Formation energy, elastic constant C12, Poisson's ratio and elastic constant C33 of crystals that contain sodium

We calculate the formation energy, elastic constant C12, Poisson's ratio and elastic constant C33 of 13 crystals that contain sodium. We use PET-MAD-S 1.6 and run the calculations in UPET. The table below shows the results.

```
crystal     structure  formation energy (eV/atom)  C12 (GPa)  Poisson's ratio  C33 (GPa)
RbNaF2         P4/mmm                      -2.760         33             0.28         79
NaYF4            R-3m                      -3.974         47             0.24         73
NaAgCl2        P4/mmm                      -1.383         37             0.35         71
CsNaF2         P4/mmm                      -2.643         28             0.31         66
Na2CdSiS4       I-42m                      -1.067         43             0.40         66
NaAgBr2        P4/mmm                      -1.233         32             0.33         63
Na2Ag2TeSe       P4mm                      -0.700         13             0.32         56
Na2CuSbI6        P4/m                      -0.773         22             0.37         50
NaSnP          P6_3mc                      -0.406         22             0.21         49
Na2Mg2SbP        P4mm                      -0.696          2             0.27         39
NaAuTe       P6_3/mmc                      -0.615         62             0.35         31
Cs2Na2PBr        P4mm                      -0.952          1             0.25         25
K2Na2PBr         P4mm                      -0.929         -2             0.28         22
```

NaSnP has the highest formation energy in the table, at -0.406 eV/atom. NaYF4 has the lowest, at -3.974 eV/atom. As a rule, a higher elastic constant C33 comes with a lower formation energy. The rule is a tendency, not a law. An exception is NaSnP against K2Na2PBr: NaSnP has the higher elastic constant C33 of the two (49 GPa against 22 GPa), yet its formation energy of -0.406 eV/atom is higher than that of K2Na2PBr (-0.929 eV/atom). Another exception comes from Na2Ag2TeSe and Cs2Na2PBr. The elastic constant C33 of Na2Ag2TeSe is 56 GPa, and that of Cs2Na2PBr is 25 GPa. So Na2Ag2TeSe has the higher elastic constant C33. Still, its formation energy of -0.700 eV/atom is higher than the -0.952 eV/atom of Cs2Na2PBr. The mean formation energy is -3.126 eV/atom for the 3 crystals that contain fluorine and -0.875 eV/atom for all others.